Point defects in crystals that contain oxygen: calculated maximum atomic spin moment and maximum gap near the Fermi level

For 7 point defects in crystals that contain oxygen, the maximum atomic spin moment and maximum gap near the Fermi level given below were obtained from WC calculations performed in SIESTA. Structural relaxation preceded the calculations and was carried out with PBEsol.

| crystal | crystal structure | defect | max. spin moment of an atom (μB) | max. gap near the Fermi level (eV) |
|---|---|---|---|---|
| K6MnO4 | P6_3mc | Mn vacancy, cell of 43 atoms | 4.023 | 0.28 |
| ZnCdSnO4 | Pmma | Zn vacancy, cell of 27 atoms | 0.504 | 0.66 |
| HfTi3O8 | Cmmm | Ti vacancy (site 1 of 2), cell of 23 atoms | 0.526 | 2.07 |
| LiTaO3 | R3c | Li vacancy, cell of 39 atoms | 0.118 | 3.40 |
| Y2O3 | Ia-3 | Li interstitial, cell of 41 atoms | 0.074 | 3.77 |
| LiNbO3 | R-3 | Hf-doped, cell of 40 atoms | 0.092 | 3.80 |
| ScAlO3 | R3 | Zr-doped, cell of 40 atoms | 0.287 | 4.37 |

Across the table, maximum atomic spin moment and maximum gap near the Fermi level tend to run in opposite directions: crystals with a larger maximum atomic spin moment mostly have a smaller maximum gap near the Fermi level. The tendency does not hold for Zr-doped ScAlO3 relative to the Li interstitial in Y2O3: with 0.287 μB against 0.074 μB, Zr-doped ScAlO3 has the larger maximum atomic spin moment, but its maximum gap near the Fermi level of 4.37 eV is larger than that of the Li interstitial in Y2O3, 3.77 eV. Among the entries, the largest maximum gap near the Fermi level belongs to Zr-doped ScAlO3, at 4.37 eV, and the smallest to the Mn vacancy in K6MnO4, at 0.28 eV.